# Mean nearest-neighbour distance and lattice parameter c of crystals of the NiAs type that contain oxygen

Below are 8 crystals of the NiAs type that contain oxygen with their mean nearest-neighbour distance and lattice parameter c, all computed at the PBEsol level using VASP.

| crystal | mean nearest-neighbour distance (Å) | c (Å) |
|---|---|---|
| CdO | 2.369 | 5.74 |
| FeO | 2.117 | 5.40 |
| PbO | 2.579 | 6.27 |
| VO | 2.073 | 5.61 |
| MgO | 2.118 | 5.11 |
| SrO | 2.556 | 6.17 |
| BaO | 2.711 | 6.54 |
| TiO | 2.136 | 5.72 |

The largest mean nearest-neighbour distance in the table belongs to BaO (2.711 Å), the smallest to VO (2.073 Å). Crystals with a larger mean nearest-neighbour distance tend to have a larger lattice parameter c as well. Despite a mean nearest-neighbour distance of 2.118 Å, larger than the 2.073 Å of VO, MgO has a lattice parameter c of 5.11 Å, which is smaller than the 5.61 Å of VO.